Calculated surface energy, density of states near the Fermi level and work function of films with (100) faces

For 9 films with (100) faces, the surface energy, density of states near the Fermi level and work function were computed with r2SCAN using GPAW 26.7.0, and the results are given in the table.

```
crystal        crystal structure    film  surface energy (J/m²)  DOS within 0.2 eV of the Fermi level (states/eV per atom)  work function (eV)
Au4IN(100)                 I-4m2  10.8 Å                  0.474                                                       0.08                 4.3
Al5Ag(100)                  C2/m   7.0 Å                  0.888                                                       0.48                 4.0
Co2NiSi6(100)             I4/mmm   5.6 Å                  1.846                                                       0.48                 5.0
Cu3Sn(100)                  Pmmn   4.3 Å                  0.986                                                       0.49                 4.6
LaPd2Sb2(100)             P4/nmm   9.3 Å                  0.780                                                       0.52                 4.2
HfNiGe2(100)              Pmn2_1   7.8 Å                  1.351                                                       0.52                 4.3
CoP(100)                    Pnma   7.5 Å                  2.231                                                       0.53                 5.2
RuC2(100)                   Pmmn   6.4 Å                  3.138                                                       0.59                 4.7
Ba2Bi(100)                I4/mmm   7.8 Å                  0.458                                                       0.76                 2.6
```

- Of the crystals listed, CoP(100) has the largest work function, at 5.2 eV, and Ba2Bi(100) has the smallest, at 2.6 eV.
- Crystals with a larger work function generally have a higher surface energy as well.
- Against this tendency, the surface energy of Au4IN(100) is lower than that of Al5Ag(100), 0.474 J/m² as opposed to 0.888 J/m², even though Au4IN(100) has the larger work function of the two (4.3 eV as opposed to 4.0 eV).